# Computed Debye temperature, elastic constant C11, shear modulus and band gap across crystals of space group Fm-3m

The table below lists the Debye temperature, elastic constant C11, shear modulus and band gap of 11 crystals of space group Fm-3m, all calculated with PBE in GPAW.

```
crystal    elastic Debye temperature (K)  C11 (GPa)  shear modulus (GPa)  band gap (eV)
Cs2NaGaF6                          241.0         48                 15.9          5.694
Ba2TiTaO6                          509.7        295                 99.2          0.000
Cs2SnI6                             81.1         10                  3.5          0.258
Cs2TaNbO6                          533.9        326                114.3          1.595
Cs2RbGaF6                          214.1         65                 13.4          5.836
Mg7Nb                              404.1         69                 29.5          0.000
Ba2ZrTiO6                          552.9        286                 98.5          2.306
Na2NiF6                            282.9         45                 12.5          1.585
Mn3Al                              530.7        239                 89.8          0.000
Cs2ReCl6                           118.8         15                  4.9          1.225
Rb2NaYF6                           285.9         65                 18.6          6.522
```

Na2NiF6 and Rb2NaYF6 are close in Debye temperature (282.9 K compared with 285.9 K) while their band gap values, 1.585 eV and 6.522 eV, are well apart. Sorting by Debye temperature tells little about the band gap here, as the two do not appear to be related. For the 4 crystals that contain fluorine, the mean band gap is 4.909 eV. The rest of the table averages 0.769 eV.